## Crystals of four elements: formation energy and volume per atom

Below are formation energy and volume per atom for 13 crystals of four elements. They come from calculations with PBEsol, carried out in VASP. Unlike the other columns, the mean atomic mass is taken from the formula rather than calculated.

| crystal | mean atomic mass (u) | formation energy (eV/atom) | volume per atom (Å³) |
|---|---|---|---|
| GaIn2AsP2 (Imm2) | 72.7 | -0.2498 | 24.403 |
| TiCuSn2O6 (R3) | 44.5 | -1.7347 | 11.909 |
| NaIn3Sb2Te2 (P-4m2) | 108.3 | -0.2818 | 36.381 |
| BaSrGe2S6 (P-6m2) | 56.3 | -0.9378 | 22.282 |
| ScGaIn2N4 (C2/m) | 50.0 | -0.4418 | 11.495 |
| AlW2Mo2S8 (Imm2) | 64.8 | -0.8672 | 17.365 |
| SrHfZn4Sb4 (P2/m) | 101.5 | -0.2134 | 23.101 |
| MgZnTeSe (P3m1) | 74.1 | -0.7835 | 27.268 |
| Ti2VMo2N5 (R3m) | 40.9 | -1.1677 | 9.349 |
| Ta3NbV2N3 (P1) | 86.6 | -1.0484 | 12.237 |
| Sr2ScBiO6 (P4/mmm) | 52.5 | -2.4431 | 14.113 |
| Pd2Pt4Si2Ge (Immm) | 124.7 | -0.6402 | 15.600 |
| Ga4CdNiBi4 (C222) | 128.6 | 0.1021 | 24.013 |

There is a tendency for volume per atom and mean atomic mass to go up together, with some exceptions. For GaIn2AsP2 and Pd2Pt4Si2Ge the order is different: GaIn2AsP2 has the larger volume per atom (24.403 Å³ versus 15.600 Å³), while its mean atomic mass (72.7 u) is lower than that of Pd2Pt4Si2Ge (124.7 u).

The largest volume per atom in the table belongs to NaIn3Sb2Te2 (36.381 Å³), the smallest to Ti2VMo2N5 (9.349 Å³). Averaged over the 3 crystals that contain nitrogen, the volume per atom is 11.027 Å³. For the rest it is 21.643 Å³. The volume per atom hardly separates GaIn2AsP2 (24.403 Å³) from Ga4CdNiBi4 (24.013 Å³), while the mean atomic mass does: 72.7 u compared with 128.6 u.

The calculations do not establish that each of these crystals can be made. Some of them are, for now, only on paper.